For 15 point defects in crystals that contain silicon we calculated the change in volume per atom, distance to the site's neighbours and density of states near the Fermi level with r2SCAN+rVV10, using VASP 6.6.1, and the results are collected in the following table.

```
crystal    crystal structure                                                               defect  change in volume (%)  mean distance to neighbours (Å)  DOS within 0.4 eV of the Fermi level (states/eV per atom)
ZrNi2Si2              I4/mmm                                                               25% Ga                 2.084                             2.33                                                       0.64
Ir3Si                 I4/mcm                                                               25% Ge                 1.018                             2.55                                                       0.55
YSi2                  P6/mmm                                                               25% Ge                 3.112                             2.39                                                       0.48
NbReSi                 P-62m                                                             16.7% Hf                 0.754                             2.82                                                       0.47
Zr5SiSb3            P6_3/mcm                                                             16.7% Sn                 0.192                             3.20                                                       0.41
NbWSiC                  Pmm2                                                                25% N                -0.754                             2.20                                                       0.39
SiSnTe                P4/nmm                                           Br-doped, cell of 24 atoms                -0.122                             3.09                                                       0.36
NiPtSi2               Pmn2_1                                                               25% In                10.485                             2.81                                                       0.35
NbW2MoSi8               Cmmm                                                             12.5% Ga                 1.671                             2.66                                                       0.29
TaWSi4                  C2/m                                           Zr-doped, cell of 36 atoms                 1.107                             2.71                                                       0.23
Si4SnC                  P3m1  N-doped, −1.6% biaxial strain in the (0001) plane, cell of 24 atoms                -0.579                             2.16                                                       0.23
SiSn                    R-3m                                                               25% Al                -5.568                             2.60                                                       0.20
TaSi5C6                 P3m1                                           Ga-doped, cell of 48 atoms                 0.830                             2.00                                                       0.16
WMoSi3Ge                P4mm                                           Sn-doped, cell of 24 atoms                 2.860                             2.74                                                       0.13
Si3C                   P-4m2  As-doped, +1.2% biaxial strain in the (001) plane, cell of 32 atoms                -0.216                             2.33                                                       0.08
```

The change in volume per atom does not follow the density of states near the Fermi level in any obvious direction for this set.